This table gives calculated values of the elastic constant C13 and density for 17 crystals that contain nickel. All values come from SevenNet-0 calculations run in SevenNet 0.13.0.

<table>
<tr><th>crystal</th><th>structure</th><th>C13 (GPa)</th><th>density (g/cm³)</th></tr>
<tr><td>NiMo</td><td>P4/mmm</td><td>211</td><td>9.7</td></tr>
<tr><td>Cr5Ni4Pt</td><td>P4/mmm</td><td>210</td><td>9.7</td></tr>
<tr><td>Ni3PtSi2</td><td>P-3m1</td><td>175</td><td>9.9</td></tr>
<tr><td>Co2Ni3Pt3</td><td>P4mm</td><td>173</td><td>14.2</td></tr>
<tr><td>CoNiPt</td><td>P3m1</td><td>163</td><td>13.6</td></tr>
<tr><td>FeNiPt2</td><td>P4/mmm</td><td>152</td><td>15.4</td></tr>
<tr><td>MnAl3Ni4</td><td>Im-3m</td><td>139</td><td>6.4</td></tr>
<tr><td>Co3Ni3Pd</td><td>R3m</td><td>138</td><td>9.3</td></tr>
<tr><td>CoNiPd</td><td>P3m1</td><td>129</td><td>9.8</td></tr>
<tr><td>NiPdSi</td><td>P3m1</td><td>125</td><td>8.0</td></tr>
<tr><td>NiPdGe</td><td>P-62m</td><td>123</td><td>9.5</td></tr>
<tr><td>In5Ni4Cu</td><td>P4/m</td><td>120</td><td>9.1</td></tr>
<tr><td>YCo4Ni</td><td>P-6m2</td><td>111</td><td>7.7</td></tr>
<tr><td>Ti2FeNiO6</td><td>R3</td><td>87</td><td>4.8</td></tr>
<tr><td>Mg2Ni2Sn</td><td>P4/mbm</td><td>72</td><td>5.7</td></tr>
<tr><td>FeNiTe2</td><td>P-3m1</td><td>67</td><td>8.4</td></tr>
<tr><td>In4NiAg</td><td>I422</td><td>50</td><td>8.2</td></tr>
</table>

- As a tendency, a crystal with a higher elastic constant C13 also has a higher density.
- Not every pair fits. Take NiMo (elastic constant C13 211 GPa, density 9.7 g/cm³) and FeNiPt2 (elastic constant C13 152 GPa, density 15.4 g/cm³): NiMo has the higher elastic constant C13, yet its density is lower.
- On average, the density is 12.6 g/cm³ for the 5 crystals that contain platinum. For the remaining crystals it is 8.1 g/cm³.